Calculations with MACE-MPA-0 in MACE 0.3.16 gave the maximum zone-centre phonon frequency without LO shift, minimum optical phonon frequency, volume per atom and density listed here for 7 crystals of space group P6_3mc.

| crystal | max. phonon at Γ, no LO shift (cm⁻¹) | min. optical phonon at Γ (cm⁻¹) | volume per atom (Å³) | density (g/cm³) |
|---|---|---|---|---|
| SiC | 877.87 | 186 | 10.6 | 3.15 |
| GeC | 688.38 | 108 | 12.4 | 5.67 |
| AlInCO | 661.33 | 64 | 13.0 | 5.41 |
| MgZn4O5 | 540.93 | 33 | 12.4 | 4.91 |
| MgAg6O4 | 529.60 | -60 | 14.5 | 7.65 |
| SnC | 508.89 | 58 | 16.1 | 6.72 |
| SrMnS3 | 315.74 | 13 | 20.8 | 3.81 |

The highest minimum optical phonon frequency in the table belongs to SiC, at 186 cm⁻¹, and the lowest to MgAg6O4, at -60 cm⁻¹. Where the maximum zone-centre phonon frequency without LO shift is higher, the minimum optical phonon frequency is mostly higher too. MgZn4O5 and SnC go against this tendency. The maximum zone-centre phonon frequency without LO shift of MgZn4O5 is higher (540.93 cm⁻¹ against 508.89 cm⁻¹), yet its minimum optical phonon frequency is lower: 33 cm⁻¹ against 58 cm⁻¹. Down one group, the minimum optical phonon frequency falls at each step: SiC 186 cm⁻¹, GeC 108 cm⁻¹, SnC 58 cm⁻¹. Averaged over the 4 crystals that contain carbon, the minimum optical phonon frequency is 104 cm⁻¹. For the rest it is -5 cm⁻¹.

Phonon frequencies listed with a minus sign are imaginary. Their presence means the structure is not stable in this form.